Here are 12 crystals that contain cobalt with their volume per atom and maximum atomic spin moment. The values come from SOGGA calculations run in VASP. The mean atomic mass column isn't a calculated result. It follows directly from the formula.

| crystal | mean atomic mass (u) | volume per atom (Å³) | max. spin moment of an atom (μB) |
|---|---|---|---|
| CoO (rock salt) | 37.47 | 8.93 | 2.4 |
| CoNi3 (Cu3Au type) | 58.75 | 10.29 | 1.7 |
| TiCo3 (Cu3Au type) | 56.17 | 11.05 | 0.9 |
| CdCoO2 (P4/nmm) | 50.84 | 11.19 | 2.6 |
| TaCo5 (C2/m) | 79.27 | 11.22 | 1.3 |
| NbCo6Mo (P4/mmm) | 67.81 | 11.37 | 0.9 |
| Ti2Co3Ir3 (R-3m) | 106.15 | 12.65 | 0.6 |
| MnCo2Sn (Heusler) | 72.88 | 12.73 | 3.1 |
| TiMnCo4Sn2 (P4/nmm) | 71.99 | 13.11 | 3.2 |
| TiMnCo4Sn2 (P4/mmm) | 71.99 | 13.12 | 3.3 |
| TiCo2Sn (Heusler) | 71.11 | 13.43 | 1.0 |
| CoCu2GeSe4 (I-42m) | 71.82 | 20.32 | 1.7 |

- Within this table, knowing the volume per atom doesn't help much in guessing the maximum atomic spin moment.
- The maximum atomic spin moment runs from 0.6 μB for Ti2Co3Ir3 up to 3.3 μB for TiMnCo4Sn2 (P4/mmm).
- The volume per atom hardly differs between Ti2Co3Ir3 (12.65 Å³) and MnCo2Sn (12.73 Å³), yet the maximum atomic spin moment does: 0.6 μB against 3.1 μB.